# Calculated minimum direct gap, mean nearest-neighbour distance and ionisation energy for films that contain antimony

Calculations with r2SCAN in the unnamed plane-wave code were carried out for 9 films that contain antimony, and the resulting minimum direct gap, mean nearest-neighbour distance and ionisation energy are collected in the table.

```
crystal               crystal structure    film  minimum direct gap (eV)  mean nearest-neighbour distance (Å)  ionisation energy (eV)
BSbO4(110)                     I4_1/amd   4.4 Å                    2.090                                1.600                    8.41
Al3In3SbAs3P2(10-10)               P31m  12.4 Å                    1.591                                2.457                    5.30
In2SbAs(110)                      I-42d   6.7 Å                    0.791                                2.682                    4.94
Li4CuAuSb2(11-20)                   R3m  11.3 Å                    0.324                                2.639                    3.59
Al4SbAsP2(11-20)                    R3m  10.1 Å                    1.123                                2.395                    5.19
LiSbO3(11-20)                       R-3   5.2 Å                    2.575                                1.936                    7.26
AlGaIn3Sb5(11-20)                   R3m   6.8 Å                    0.696                                2.743                    4.89
In5Sb2P3(100)                      Imm2   8.6 Å                    1.367                                2.594                    5.16
Cs3K2AgSb2(11-20)                  R-3m   9.3 Å                    0.557                                3.230                    2.56
```

Ionisation energy and mean nearest-neighbour distance run roughly against each other: the crystals with a higher ionisation energy mostly have a smaller mean nearest-neighbour distance. A counterexample is given by Al3In3SbAs3P2(10-10) and Al4SbAsP2(11-20). Although Al3In3SbAs3P2(10-10) has the higher ionisation energy (5.30 eV against 5.19 eV), a larger mean nearest-neighbour distance is obtained for it (2.457 Å against 2.395 Å). Of all entries, Cs3K2AgSb2(11-20) has the largest mean nearest-neighbour distance, at 3.230 Å, while BSbO4(110) has the smallest mean nearest-neighbour distance, at 1.600 Å.